### Results for point defects in crystals that contain nitrogen: calculated gap between filled and empty levels and maximum atomic spin moment

Listed below are the gap between filled and empty levels and maximum atomic spin moment of 6 point defects in crystals that contain nitrogen, as obtained from calculations at the MS2 level with VASP 6.6.1. All structures were first relaxed using PBE, and the present calculations were performed on these relaxed structures.

| crystal | crystal structure | defect | gap between filled and empty levels (eV) | max. spin moment of an atom (μB) |
|---|---|---|---|---|
| Al2GaBN4 | Aem2 | N interstitial, cell of 33 atoms | 1.764 | 0.5 |
| Ge2SnN4 | Pm | Ge vacancy (site 4 of 4), cell of 27 atoms | 0.000 | 0.6 |
| AlGaIn2N4 | Pm | Ga vacancy, cell of 31 atoms | 0.254 | 0.5 |
| Si3N4 | I-43d | C-doped, cell of 28 atoms | 1.511 | 0.4 |
| Ge2SiN4 | I-42d | Bi-doped, cell of 28 atoms | 0.029 | 0.2 |
| Ge3N4 | P6_3/m | Ge vacancy, cell of 27 atoms | 0.560 | 0.6 |

No consistent tendency in the gap between filled and empty levels can be read from the maximum atomic spin moment for this set of crystals.